Table of band gap, Young's modulus and elastic constant C12 for crystals that contain nickel

Calculated values of band gap, Young's modulus and elastic constant C12 are given for 6 crystals that contain nickel. All calculations were carried out in VASP 6.6.1 at the r2SCAN level.

```
crystal	band gap (eV)	Young's modulus (GPa)	C12 (GPa)
NiRu (P4/mmm)	0.000	323	217
NiHg3 (Cu3Au type)	0.000	24	80
YNiBi (half-Heusler)	0.286	135	41
ScNiBi (half-Heusler)	0.246	151	55
NiO (rock salt)	0.738	258	131
GdNiBi (half-Heusler)	0.176	127	36
```

In this table, the Young's modulus does not follow the band gap in any clear way.